Table of bulk modulus and maximum zone-centre phonon frequency without LO shift for crystals that contain palladium

MACE was used with MACE-MPA-0 to calculate the bulk modulus and maximum zone-centre phonon frequency without LO shift of the 18 crystals that contain palladium tabulated below.

```
crystal	structure	bulk modulus (GPa)	max. phonon at Γ, no LO shift (cm⁻¹)
AuPdSn8	C222	52.2	137.61
K2PdF4	I4/mmm	40.0	448.31
Pd4SiGe3	Pm	116.0	290.07
MnZnPd4	P2_1/m	137.3	209.23
MnCo3Pd2Pt2	Pmmm	173.2	211.28
FePd	P4/mmm	167.9	207.85
Pd3RuSi2Ge2	Pm	137.5	316.17
NiPdRu6Si4	Pm	252.8	330.53
CoPdSiGe	P4mm	147.0	327.41
Fe7Co3NiPd3	P4mm	171.2	250.43
Co2NiPdGe4	Pm	132.9	254.49
PdSnSe	P2_13	69.9	171.17
PdRh2	Immm	216.4	184.28
PdPtGe2	Pmn2_1	128.8	215.75
MnFePd2	Pmmm	153.3	217.76
Sc2Al3Pd3	P-4m2	114.5	323.67
MnFe4Pd2Pt	Pmmm	154.4	228.60
FePd3	I4/mmm	170.4	200.25
```

The values of maximum zone-centre phonon frequency without LO shift span from 137.61 cm⁻¹ (AuPdSn8) up to 448.31 cm⁻¹ (K2PdF4). No consistent link between bulk modulus and maximum zone-centre phonon frequency without LO shift is apparent in these data.